Formation energy, effective electron mass and density of crystals that contain strontium

The table lists the formation energy, effective electron mass and density of 8 crystals that contain strontium. All values were calculated with PBEsol in the unnamed code.

```
crystal,formation energy (eV/atom),electron mass (mₑ),density (g/cm³)
Ba2Sr3Ta2Nb2O15 (P3m1),-3.0654,0.757,6.78
Sr6Li2SbAsO12 (R-3),-2.4540,0.435,5.24
Sr2MgTeO6 (Fm-3m),-2.3846,0.371,5.67
Sr2CaHf3O9 (P4/mmm),-3.3359,0.474,7.21
BaSrHfTiO6 (P4/mmm),-3.3094,0.615,6.93
RbSr2AsBr2 (P-6m2),-1.6207,0.206,4.00
SrCd2AsP (P4mm),-0.4703,0.234,5.14
Ba3Sr2Ta2Nb2O15 (P3m1),-3.0629,0.784,6.93
```

As a rule of thumb, a higher formation energy comes with a lower density in this table. Some crystals do not follow it. The trend does not hold for Sr2MgTeO6 and Sr6Li2SbAsO12. Formation energy: -2.3846 eV/atom for Sr2MgTeO6, -2.4540 eV/atom for Sr6Li2SbAsO12. Density: 5.67 g/cm³ for Sr2MgTeO6, 5.24 g/cm³ for Sr6Li2SbAsO12. So Sr2MgTeO6 has the higher formation energy, but its density is higher. The density is highest for Sr2CaHf3O9 and lowest for RbSr2AsBr2. The values are 7.21 g/cm³ and 4.00 g/cm³. Of the crystals listed, 3 contain arsenic. On average their density is 4.79 g/cm³. The other crystals average 6.70 g/cm³.